# Effective electron mass and effective hole mass for single layers that contain selenium, as calculated

For 6 single layers that contain selenium, the table gives the effective electron mass and effective hole mass. These are calculated values, obtained with PBEsol in GPAW 26.7.0. Before these calculations, the structures were relaxed with a different method, r2SCAN.

| crystal | electron mass (mₑ) | hole mass (mₑ) |
|---|---|---|
| W2Mo2Te4SeS3 | 0.545 | 7.270 |
| ScBiSb2Se6 | 0.210 | 0.988 |
| WMoTe2Se2 | 0.459 | 0.637 |
| W2MoTe3Se2S | 0.452 | 0.505 |
| W2MoTe4Se2 | 0.416 | 0.469 |
| In4TeSeS2 | 0.203 | 0.295 |

- On the whole, the effective electron mass is larger where the effective hole mass is larger, although this is a tendency and not a strict rule.
- ScBiSb2Se6 and W2MoTe3Se2S go against the tendency. Although the effective hole mass of ScBiSb2Se6 is larger (0.988 mₑ versus 0.505 mₑ), its effective electron mass is smaller than that of W2MoTe3Se2S (0.210 mₑ versus 0.452 mₑ).
- Of all the crystals in the table, W2Mo2Te4SeS3 has the largest effective hole mass, 7.270 mₑ, and In4TeSeS2 the smallest, 0.295 mₑ.